Debye temperature and Young's modulus for a set of crystals of space group C2

All entries are calculated values: the Debye temperature and Young's modulus of 14 crystals of space group C2, computed with SevenNet-0 using SevenNet.

\begin{tabular}{lrr}
\hline
crystal & elastic Debye temperature (K) & Young's modulus (GPa) \\
\hline
Li2Ga2TeSe3 & 190.1 & 31.3 \\
Li2Ga2Se3S & 239.7 & 41.3 \\
Li2Ga2TeS3 & 243.3 & 38.8 \\
V2ZnCdO7 & 261.2 & 42.0 \\
Li2Ga2TeO3 & 261.6 & 42.8 \\
Co4Rh3Ru5 & 286.3 & 124.9 \\
AlGa3In6P10 & 296.6 & 73.6 \\
LaLuTa2O8 & 364.9 & 149.5 \\
Al6SbAs2P3 & 382.1 & 88.7 \\
Sc4N3F3 & 504.7 & 119.6 \\
Zr2Hf2TiAlN6 & 550.2 & 308.1 \\
HfSi3Ge2N8 & 553.5 & 198.2 \\
Si3Ge2SnN8 & 646.7 & 239.8 \\
Si5SnC6 & 771.2 & 280.2 \\
\hline
\end{tabular}

Zr2Hf2TiAlN6 and Li2Ga2TeSe3 mark the two ends of the Young's modulus range, at 308.1 GPa and 31.3 GPa respectively. A higher Debye temperature is, for most entries, accompanied by a higher Young's modulus. The trend does not hold for Al6SbAs2P3 and Co4Rh3Ru5. Although the Debye temperature of Al6SbAs2P3, 382.1 K, is higher than that of Co4Rh3Ru5, 286.3 K, the Young's modulus of Al6SbAs2P3 (88.7 GPa) is lower than that of Co4Rh3Ru5 (124.9 GPa). The mean Young's modulus is 239.4 GPa for the 3 crystals that contain silicon and 96.4 GPa for all other crystals in the table.